## Outward shift of the neighbours, gap between filled and empty levels, maximum shift of a host atom and defect formation energy calculated for point defects in crystals that contain magnesium

The table lists the outward shift of the neighbours, gap between filled and empty levels, maximum shift of a host atom and defect formation energy of 15 point defects in crystals that contain magnesium, as calculated with PBE in VASP.

| crystal | crystal structure | defect | mean outward shift of neighbours (Å) | gap between filled and empty levels (eV) | max. shift of a host atom (Å) | defect formation energy (eV) |
|---|---|---|---|---|---|---|
| Mg3MnTe4 | P-4m2 | Te vacancy (next to 4 Mg), cell of 31 atoms | -0.29 | 1.172 | 0.7 | 3.6 |
| Mg2Cd3Te5 | R3m | Te vacancy (site 3 of 5), cell of 29 atoms | -0.25 | 0.839 | 0.6 | 3.6 |
| MgZn5O6 | R3 | O vacancy (site 3 of 4), cell of 23 atoms | -0.19 | 1.353 | 0.3 | 3.8 |
| Mg2Zn3S5 | R3m | Zn-on-Mg antisite (site 1 of 2), cell of 30 atoms | -0.07 | 2.235 | 0.1 | 1.2 |
| MgZnO2 | C2/m | Mg-on-Zn antisite, cell of 32 atoms | -0.03 | 2.208 | 0.0 | -2.9 |
| MgCu2O4 | I4_1/a | Cu-on-Mg antisite, cell of 28 atoms | -0.02 | 0.083 | 0.1 | 4.9 |
| MgZnGe2O6 | R3 | Mg vacancy, cell of 39 atoms | 0.08 | 0.000 | 0.2 | 8.7 |
| Mg4ZnS5 | C2/m | Mg vacancy (site 1 of 2), cell of 29 atoms | 0.09 | 0.000 | 0.1 | 5.0 |
| MgGaInO4 | R3m | In-on-Ga antisite, cell of 28 atoms | 0.13 | 1.868 | 0.1 | 1.3 |
| Na2MgSiO4 | Pc | Na vacancy (site 2 of 2), cell of 31 atoms | 0.13 | 0.000 | 0.2 | 4.2 |
| Mg2TiGeO6 | R3 | Mg-on-Ge antisite, cell of 40 atoms | 0.13 | 0.024 | 0.2 | 1.9 |
| Mg2ZnO3 | C2/m | Mg vacancy (site 1 of 3), cell of 35 atoms | 0.16 | 0.000 | 0.2 | 7.2 |
| CaMgH4 | P2_1/m | Ca-on-Mg antisite, cell of 24 atoms | 0.18 | 2.525 | 0.5 | -0.9 |
| MgO | wurtzite | Mg vacancy, +2.25% biaxial strain in the (0001) plane, cell of 35 atoms | 0.20 | 0.000 | 0.2 | 3.1 |
| MgZnGa4O8 | F-43m | Ga vacancy, cell of 27 atoms | 0.20 | 0.000 | 0.2 | 8.7 |

Where the defect formation energy is higher, the gap between filled and empty levels is, as a rule, smaller. Against this trend, the gap between filled and empty levels of the Cu-on-Mg antisite in MgCu2O4 (0.083 eV) is larger than that of the Mg vacancy in MgO (0.000 eV), even though the defect formation energy of the Cu-on-Mg antisite in MgCu2O4 (4.9 eV) is higher than that of the Mg vacancy in MgO (3.1 eV). Defect energies are given for neutral defects, with atoms exchanged with the pure elements.